The table below lists the transverse speed of sound and Poisson's ratio of 17 elemental crystals, as calculated with PET-MAD-S 1.6 in UPET 0.3.1.

```
crystal  structure  transverse speed of sound (km/s)  Poisson's ratio
V              bcc                               2.0           0.4046
Se           Pm-3m                               1.7           0.3913
Ti             fcc                               2.1           0.3910
Sb             bcc                               1.4           0.3790
Nb           Fd-3m                               2.3           0.3666
Ti             hcp                               2.5           0.3665
Cu             fcc                               2.2           0.3492
Ag        P6_3/mmc                               1.7           0.3364
Al             fcc                               3.3           0.3335
As           Pm-3m                               2.1           0.3308
Sb           Pm-3m                               1.9           0.2898
W              bcc                               2.6           0.2719
Ru             fcc                               3.5           0.2501
Si            Cmcm                               4.8           0.2411
Ir             fcc                               2.9           0.2278
Ge            Ia-3                               2.7           0.2199
C          diamond                              11.7           0.0765
```

The Poisson's ratio and the transverse speed of sound tend to move in opposite directions: where the Poisson's ratio is higher, the transverse speed of sound is mostly lower. One departure from this pattern concerns Nb and Sb (Pm-3m). The Poisson's ratio of Nb is higher (0.3666 against 0.2898), while its transverse speed of sound is higher (2.3 km/s against 1.9 km/s). Among the crystals listed, C has the highest transverse speed of sound, at 11.7 km/s, and Sb (bcc) the lowest, at 1.4 km/s.